# Crystals with the half-Heusler structure: entropy at 298 K, elastic constant C12 and lattice thermal conductivity at 300 K

The table holds calculated entropy at 298 K, elastic constant C12 and lattice thermal conductivity at 300 K of 9 crystals with the half-Heusler structure. Method: PET-OMAD-S. Program: UPET 0.3.1.

| crystal | entropy at 298 K (J/(K·mol of atoms)) | C12 (GPa) | lattice thermal conductivity at 300 K (W/(m K)) |
|---|---|---|---|
| YNiSb | 34.49 | 46.30 | 8.3 |
| LiZnP | 24.58 | 36.97 | 9.3 |
| ScAuSn | 37.26 | 73.80 | 9.3 |
| ScPtSb | 35.17 | 82.16 | 12.5 |
| ScNiSb | 30.77 | 63.73 | 13.1 |
| ZrPtGe | 33.87 | 119.85 | 13.5 |
| HfNiSn | 34.03 | 66.71 | 14.7 |
| TiCoSb | 28.47 | 93.59 | 18.4 |
| HfPdSi | 31.26 | 143.39 | 35.5 |

Where the lattice thermal conductivity at 300 K is higher, the elastic constant C12 is mostly higher too. Compare ScNiSb and ScAuSn. For ScNiSb, the lattice thermal conductivity at 300 K is 13.1 W/(m K), for ScAuSn it is 9.3 W/(m K). So the lattice thermal conductivity at 300 K of ScNiSb is higher. But the elastic constant C12 of ScNiSb, 63.73 GPa, is lower than that of ScAuSn, 73.80 GPa. HfNiSn and ScPtSb likewise do not follow the tendency. For HfNiSn, the lattice thermal conductivity at 300 K is 14.7 W/(m K). For ScPtSb, it is 12.5 W/(m K). The elastic constant C12 is 66.71 GPa for HfNiSn and 82.16 GPa for ScPtSb. So HfNiSn has the higher lattice thermal conductivity at 300 K, but its elastic constant C12 is lower. The elastic constant C12 is highest for HfPdSi (143.39 GPa) and lowest for LiZnP (36.97 GPa).